### Values of maximum zone-centre phonon frequency without LO shift and minimum optical phonon frequency for crystals that contain tin

Calculations with SevenNet-0, performed in SevenNet, provide the maximum zone-centre phonon frequency without LO shift and minimum optical phonon frequency of the 8 crystals that contain tin shown below. No calculation is involved in the mean atomic mass, which is obtained from the formula of each crystal.

| crystal | structure | max. phonon at Γ, no LO shift (cm⁻¹) | min. optical phonon at Γ (cm⁻¹) | mean atomic mass (u) |
|---|---|---|---|---|
| Si3SnO8 | P-4m2 | 1171.0 | -132 | 27.6 |
| MgGe2SnN4 | Cm | 681.7 | -95 | 43.0 |
| MgCdSn2O6 | R3 | 582.7 | 112 | 47.0 |
| TiSnS4 | Imma | 298.7 | 49 | 49.1 |
| MgSnAs2 | R3m | 272.5 | 55 | 73.2 |
| Mg3SnO4 | Pm-3m | 271.1 | -83 | 32.0 |
| Ba3SiGe2Sn3 | R32 | 217.2 | -45 | 104.6 |
| Zr3Sn | Pm-3n | 171.3 | 57 | 98.1 |

Values of the maximum zone-centre phonon frequency without LO shift extend from 1171.0 cm⁻¹ in the case of Si3SnO8 to 171.3 cm⁻¹ in the case of Zr3Sn. In most cases, a crystal with a higher mean atomic mass than another has the lower maximum zone-centre phonon frequency without LO shift of the two. Compared with Mg3SnO4, MgCdSn2O6 has a higher mean atomic mass (47.0 u versus 32.0 u) but a higher maximum zone-centre phonon frequency without LO shift (582.7 cm⁻¹ versus 271.1 cm⁻¹), contrary to the general pattern. The 3 crystals that contain oxygen have a mean maximum zone-centre phonon frequency without LO shift of 674.9 cm⁻¹, compared with 328.3 cm⁻¹ for the rest.

Imaginary phonon frequencies appear in the table with a negative sign. Their presence means that the structure, as given, is not stable.